**Table of energy above the bulk, mean nearest-neighbour distance and minimum direct gap for single layers**

This table holds the energy above the bulk, mean nearest-neighbour distance and minimum direct gap of 15 single layers. The numbers come from rev-vdW-DF2 calculations run in CP2K.

| crystal | energy above the bulk (J/m²) | mean nearest-neighbour distance (Å) | minimum direct gap (eV) |
|---|---|---|---|
| GeSn2Se6 | 0.328 | 2.656 | 0.77 |
| ZrSeS | 0.339 | 2.615 | 1.24 |
| Nb2Sn3S10 | 0.396 | 2.485 | 0.51 |
| AlCuSb4Te8 | 0.389 | 2.911 | 0.47 |
| V2O5 | 0.337 | 1.707 | 1.76 |
| BN | 0.357 | 1.450 | 4.70 |
| Bi2TeSe2 | 0.402 | 2.988 | 1.17 |
| CdPSe3 | 0.300 | 2.355 | 1.58 |
| HfPt3Te4Se4 | 0.418 | 2.625 | 0.56 |
| ZrHfSe4 | 0.348 | 2.684 | 0.50 |
| InBrO | 0.214 | 2.346 | 2.28 |
| ScSbTeSe2 | 0.471 | 2.827 | 1.35 |
| Sn2Se3S | 0.318 | 2.697 | 0.84 |
| ZrHf3S8 | 0.418 | 2.536 | 1.19 |
| MoSeS | 0.481 | 2.462 | 1.63 |

Compare the minimum direct gap and mean nearest-neighbour distance columns. Mostly, where the minimum direct gap is larger, the mean nearest-neighbour distance is smaller. Compare ScSbTeSe2 (minimum direct gap 1.35 eV, mean nearest-neighbour distance 2.827 Å) with Nb2Sn3S10 (minimum direct gap 0.51 eV, mean nearest-neighbour distance 2.485 Å). ScSbTeSe2 has the larger minimum direct gap, yet the larger mean nearest-neighbour distance. Bi2TeSe2 has the largest mean nearest-neighbour distance in the table, with 2.988 Å. BN has the smallest mean nearest-neighbour distance, with 1.450 Å.